Here we collect calculated volume per atom, Young's modulus and net spin moment per atom for 15 crystals of space group Fm-3m. The calculations used PBEsol and were run in the unnamed plane-wave code.

| crystal | volume per atom (Å³) | Young's modulus (GPa) | net moment per atom (μB) |
|---|---|---|---|
| MnFe3 | 10.733 | 278.5 | 1.78 |
| FeNi6Pt | 11.194 | 275.4 | 0.86 |
| Sr2VReO6 | 11.628 | 254.5 | 0.02 |
| Ba2AlOsO6 | 12.166 | 247.6 | 0.26 |
| Ba2TaRuO6 | 13.022 | 247.4 | 0.10 |
| Ba2ZrRuO6 | 13.470 | 246.1 | 0.20 |
| Ba2RuSnO6 | 13.356 | 229.9 | 0.21 |
| Ba2GaOsO6 | 12.614 | 223.1 | 0.29 |
| Ca2GaOsO6 | 11.429 | 212.0 | 0.25 |
| Ba2InOsO6 | 13.763 | 207.9 | 0.30 |
| Ba2FePbO6 | 13.687 | 183.5 | 0.34 |
| MgMnF6 | 13.547 | 103.8 | 0.38 |
| ZrVF6 | 16.461 | 96.8 | 0.00 |
| BaMnF6 | 20.715 | 42.4 | 0.38 |
| K6MnCl8 | 30.967 | 24.7 | 0.33 |

The volume per atom and the Young's modulus tend to move in opposite directions here: a larger volume per atom usually comes with a lower Young's modulus. Ba2TaRuO6 and Ca2GaOsO6 go against this trend. Ba2TaRuO6 has the larger volume per atom of the two (13.022 Å³ against 11.429 Å³), yet its Young's modulus (247.4 GPa) is higher than that of Ca2GaOsO6 (212.0 GPa). Calculations of this kind do not tell us whether all of these crystals can actually be made, and some of them exist only on paper.